For this exercise we calculated the degree of spin polarisation near the Fermi level, volume per atom and density of 7 crystals of space group P4/mmm with TPSS, using VASP 6.6.1, and collected the results in the table.

```
crystal    degree of spin polarisation (%)  volume per atom (Å³)  density (g/cm³)
FeNi                                 43.74                 10.96              8.7
Mn2CoPd                              59.74                 13.13              8.7
Co2Cu                                82.94                 13.24              7.6
Mn2CoNi                              54.91                 11.79              8.0
Co2Pd                                78.32                 15.97              7.8
TaRuPb2O6                            75.10                 12.96             10.1
Mn2CoPt                              82.92                 13.15             11.5
```

No crystal in the table exceeds Co2Cu in degree of spin polarisation near the Fermi level (82.94 %), and none falls below FeNi (43.74 %). Compare the degree of spin polarisation near the Fermi level with the volume per atom: where one is higher, the other is usually larger too. Co2Cu and Co2Pd go against this. The degree of spin polarisation near the Fermi level is higher for Co2Cu (82.94 %) than for Co2Pd (78.32 %), whereas the volume per atom of Co2Cu, 13.24 Å³, is smaller than that of Co2Pd, 15.97 Å³. Consider Mn2CoNi 54.91 %, Mn2CoPd 59.74 %, Mn2CoPt 82.92 %. Only one element changes, down a group, and the degree of spin polarisation near the Fermi level goes up at every step.